# Results for point defects in crystals that contain aluminium: substitution energy, distance to the site's neighbours and change in volume per atom

Below are calculated values of the substitution energy, distance to the site's neighbours and change in volume per atom for 16 point defects in crystals that contain aluminium. The method is PET-OMAD-S, and the program is UPET.

| crystal | crystal structure | defect | substitution energy (eV) | mean distance to neighbours (Å) | change in volume (%) |
|---|---|---|---|---|---|
| TiAl10Mo | R-3 | Sn-doped, cell of 48 atoms | 0.61 | 2.87 | 1.095 |
| Al2GaInN4 | R3m | Sn-doped, cell of 32 atoms | 0.08 | 2.05 | −0.104 |
| Ta3Al5 | P4/mmm | In-doped, cell of 32 atoms | 0.87 | 2.89 | 1.234 |
| TiNbAlC | P-6m2 | Si-doped, cell of 32 atoms | −0.22 | 2.93 | −0.691 |
| Al2Pt | antifluorite | Zn-doped, cell of 24 atoms | 0.85 | 2.58 | −0.020 |
| AlGaBiAs | R3m | Zn-doped, cell of 28 atoms | 0.21 | 2.58 | −0.587 |
| AlGa3Sb4 | P-43m | Zn-doped, cell of 32 atoms | 0.37 | 2.60 | −0.372 |
| Al2Ni | CdI2 type | Ge-doped, cell of 27 atoms | 0.32 | 2.45 | 0.217 |
| NbAl5 | R-3c | Zn-doped, cell of 36 atoms | 0.26 | 2.81 | −0.244 |
| Al2GaIn2Sb5 | Imm2 | Cd-doped, cell of 30 atoms | 0.42 | 2.77 | −0.215 |
| Al3Cu2 | P-3m1 | Zn-doped, cell of 30 atoms | −0.13 | 2.50 | −0.377 |
| Al5Ag | C2/m | Zn-doped, cell of 36 atoms | 0.16 | 2.83 | −0.288 |
| Ti6Al16Ir7 | Fm-3m | Zr-doped, cell of 29 atoms | −0.45 | 3.05 | 0.845 |
| Al3BAs2P2 | P3m1 | Si-doped, cell of 32 atoms | −1.02 | 2.24 | 2.292 |
| AlIr | CsCl type | Sn-doped, cell of 32 atoms | 2.58 | 2.65 | 1.889 |
| LuAl2 | cubic Laves | Ca-doped, cell of 24 atoms | 0.68 | 3.25 | 1.152 |

The substitution energy does not follow the distance to the site's neighbours in any clear way in this table. If only the 3 crystals that contain titanium are counted, the mean distance to the site's neighbours is 2.95 Å. The other crystals give a mean of 2.63 Å.

The defects are neutral. Their energies are for atoms exchanged with the pure elements.